Computed maximum gap near the Fermi level and maximum atomic spin moment for point defects in crystals that contain lanthanum

What follows is a table of 8 point defects in crystals that contain lanthanum with their maximum gap near the Fermi level and maximum atomic spin moment, each value calculated with WC in SIESTA. For the structures, I took the ones previously relaxed with PBE.

```
crystal     crystal structure                            defect  max. gap near the Fermi level (eV)  max. spin moment of an atom (μB)
LaClO                  P4/nmm         S-doped, cell of 24 atoms                               3.129                               0.6
LaAlO3                 I4/mcm  F interstitial, cell of 41 atoms                               2.148                               0.4
Sr2LaFeO6                 R-3         K-doped, cell of 30 atoms                               0.623                               2.4
LaCl3                  P6_3/m        Se-doped, cell of 24 atoms                               2.202                               0.8
La2O3                   P-3m1        Ba-doped, cell of 30 atoms                               3.819                               0.1
La3Al2GaO9              P-3m1      Al vacancy, cell of 44 atoms                               3.031                               0.4
La2CrAlO6                 R-3      Cr vacancy, cell of 39 atoms                               1.116                               1.9
LaSc2AlO6                  R3        Sn-doped, cell of 40 atoms                               2.183                               0.3
```

The maximum atomic spin moment and the maximum gap near the Fermi level broadly run against each other here, so that a larger maximum atomic spin moment usually comes with a smaller maximum gap near the Fermi level. S-doped LaClO and Sn-doped LaSc2AlO6 go against the trend. With a maximum atomic spin moment of 0.6 μB, S-doped LaClO lies above Sn-doped LaSc2AlO6 at 0.3 μB, while its maximum gap near the Fermi level is larger, at 3.129 eV against 2.183 eV. Of all the crystals in the table, Ba-doped La2O3 has the largest maximum gap near the Fermi level, at 3.819 eV, while K-doped Sr2LaFeO6 has the smallest, at 0.623 eV.